### Results for films with (100) faces: band gap, electron affinity and ionisation energy

We computed band gap, electron affinity and ionisation energy with PBE in GPAW for 13 films with (100) faces, and the table gives the results.

<table>
<tr><th>crystal</th><th>crystal structure</th><th>film</th><th>band gap (eV)</th><th>electron affinity (eV)</th><th>ionisation energy (eV)</th></tr>
<tr><td>WO3(100)</td><td>P4/ncc</td><td>5.3 Å</td><td>2.5</td><td>5.72</td><td>8.26</td></tr>
<tr><td>SnSiO4(100)</td><td>P2_1</td><td>4.6 Å</td><td>2.8</td><td>5.26</td><td>8.02</td></tr>
<tr><td>Al3AsP2(100)</td><td>I-4m2</td><td>5.9 Å</td><td>0.4</td><td>5.11</td><td>5.49</td></tr>
<tr><td>GaTlTeSe(100)</td><td>P4/mbm</td><td>12.7 Å</td><td>0.7</td><td>4.78</td><td>5.44</td></tr>
<tr><td>TiO2(100)</td><td>C2/m</td><td>17.6 Å</td><td>2.7</td><td>4.71</td><td>7.45</td></tr>
<tr><td>Al5AsP4(100)</td><td>I-4</td><td>8.8 Å</td><td>0.6</td><td>4.62</td><td>5.24</td></tr>
<tr><td>ZrGeO4(100)</td><td>I-4m2</td><td>7.7 Å</td><td>2.7</td><td>3.98</td><td>6.64</td></tr>
<tr><td>GaAlAs2(100)</td><td>Pmn2_1</td><td>8.1 Å</td><td>1.6</td><td>3.80</td><td>5.36</td></tr>
<tr><td>Si(100)</td><td>C2/m</td><td>10.4 Å, H-capped</td><td>1.2</td><td>3.72</td><td>4.87</td></tr>
<tr><td>MgGeN2(100)</td><td>Pna2_1</td><td>11.1 Å</td><td>1.3</td><td>3.54</td><td>4.82</td></tr>
<tr><td>Ge3Sn(100)</td><td>Pmn2_1</td><td>4.2 Å, H-capped</td><td>2.5</td><td>2.92</td><td>5.38</td></tr>
<tr><td>CaHfTeO2(100)</td><td>I4mm</td><td>7.6 Å</td><td>1.1</td><td>1.89</td><td>2.99</td></tr>
<tr><td>CsRbGa2S4(100)</td><td>C2</td><td>7.1 Å</td><td>2.9</td><td>1.80</td><td>4.68</td></tr>
</table>

If you compare crystals two at a time, the one with the higher ionisation energy mostly also has the larger electron affinity. The tendency does not hold for TiO2(100) and Al3AsP2(100). The ionisation energy is 7.45 eV for TiO2(100) and 5.49 eV for Al3AsP2(100), while the electron affinity is 4.71 eV and 5.11 eV respectively, so the electron affinity of TiO2(100) is smaller. For GaTlTeSe(100) the ionisation energy is 5.44 eV, for Ge3Sn(100) it is 5.38 eV, which is nearly the same. The electron affinity, however, is 4.78 eV for GaTlTeSe(100) and 2.92 eV for Ge3Sn(100). Looking at the electron affinity, WO3(100) sits at the top with 5.72 eV, while CsRbGa2S4(100) is at the bottom with 1.80 eV.